Calculated values of the minimum optical phonon frequency and effective hole mass are given below for 16 crystals that contain rubidium. They were obtained with PBE, using VASP 6.6.1. The column of mean atomic masses is derived from the formulae and does not depend on the calculations.

```
crystal,min. optical phonon at Γ (cm⁻¹),mean atomic mass (u),hole mass (mₑ)
RbLi3O2 (P-3m1),-56.07,23,6.512
RbO (Immm),85.31,51,3.019
Rb3BrCl2 (P-6m2),37.57,68,2.708
RbBe2BO3F2 (R32),72.42,22,2.654
Rb2K2Se3S3 (Cm),33.91,58,2.477
RbAlO2 (Pna2_1),35.85,36,1.931
RbLi6BiO6 (R-3m),80.41,31,1.725
RbMgScN2 (P-4m2),42.00,37,1.566
RbTlF4 (P4/mbm),-84.31,61,1.335
RbLuO2 (R-3m),65.18,73,0.946
RbInTe2 (I4/mcm),43.92,114,0.742
RbKLa2Te4 (C2/m),51.79,114,0.503
Rb2Mg2BiSb (P4mm),55.24,92,0.460
RbNbN2 (R-3m),-202.70,52,0.315
CsRbAu2 (P4/mmm),32.51,153,0.214
RbSnBr3 (cubic perovskite),-28.63,89,0.066
```

Among the crystals listed, RbLi3O2 has the largest effective hole mass, at 6.512 mₑ, whereas the smallest effective hole mass, 0.066 mₑ, belongs to RbSnBr3. As a rule, though not without exceptions, the crystals with the higher mean atomic masses are those with the smaller effective hole masses. An exception is provided by Rb3BrCl2 and RbMgScN2. The mean atomic mass is higher for Rb3BrCl2, at 68 u compared with 37 u, yet the effective hole mass of Rb3BrCl2 is larger, at 2.708 mₑ compared with 1.566 mₑ. The mean effective hole mass is 2.798 mₑ among the 6 crystals that contain oxygen and 1.039 mₑ among the remaining ones. For RbO and RbNbN2 the mean atomic mass is practically the same, 51 u against 52 u. The effective hole mass, however, is 3.019 mₑ in the one case and 0.315 mₑ in the other. Imaginary frequencies are given in the table with a negative sign. Their presence shows that the structure, as given, is not stable.